A table of films that contain sulfur with band gap and electron affinity

The band gap and electron affinity below are computed values. We got them with PBEsol in SIESTA, for 7 films that contain sulfur. Before these runs, the structures had already been relaxed, using LDA.

```
crystal,crystal structure,film,band gap (eV),electron affinity (eV)
Ge5Te4S(010),Cm,6.1 Å,0.4,4.3
Pb2SeS(010),C2/m,8.4 Å,1.1,3.4
MgS(10-10),P6_3mc,3.4 Å,3.8,2.2
Zn3SeS2(100),Imm2,3.8 Å,3.3,2.7
Au4S3O3(100),C2,12.9 Å,0.2,5.6
ZrSnS4(110),Imma,5.1 Å,0.9,4.9
MgZn2S3(010),Cc,17.2 Å,2.9,3.0
```

The electron affinity and the band gap mostly pull in opposite directions. The crystals with the larger electron affinity tend to have the smaller band gap. But look at ZrSnS4(110) and Ge5Te4S(010). ZrSnS4(110) has the larger electron affinity, 4.9 eV against 4.3 eV. Yet its band gap is larger: 0.9 eV against 0.4 eV. Which crystal has the largest electron affinity? That's Au4S3O3(100), at 5.6 eV. The smallest belongs to MgS(10-10), at 2.2 eV.